Table of density and volume per atom for crystals of space group Pm

This section reports the density and volume per atom of 12 crystals of space group Pm. The values were calculated with VASP 6.6.1, using PBE. No calculation is involved in the mean atomic mass, which is determined by the formula.

```
crystal       density (g/cm³)  mean atomic mass (u)  volume per atom (Å³)
Cs3KAg2Sb2               4.45                   112                 41.88
KCuTe2H2                 3.56                    60                 27.99
Si3Ge3Sn2                4.45                    67                 25.17
Ga2In2AsP3               4.60                    67                 24.23
Zr3TiAl3Ga               5.31                    59                 18.47
Ta4Ge3C                 12.05                   119                 16.43
Zr4CoNi3Si4              6.57                    59                 15.01
AlGaIn6N8                6.32                    56                 14.74
ZrHfSi2Ge2N8             5.15                    42                 13.44
Ni3PdSi3Ge               6.83                    55                 13.35
HfTiH2                   8.39                    57                 11.30
Si2GeSnO8                5.45                    31                  9.54
```

A broad positive relation between volume per atom and mean atomic mass is observed: a larger volume per atom mostly goes with a higher mean atomic mass. A counterexample is KCuTe2H2, whose volume per atom (27.99 Å³) is larger than that of Ta4Ge3C (16.43 Å³) but whose mean atomic mass (60 u) is lower than the value for Ta4Ge3C (119 u). Of the crystals listed, Cs3KAg2Sb2 has the largest volume per atom, 41.88 Å³, and Si2GeSnO8 has the smallest volume per atom, 9.54 Å³.

Some of these crystals exist only on paper, and calculations of this kind do not indicate whether the others can be made.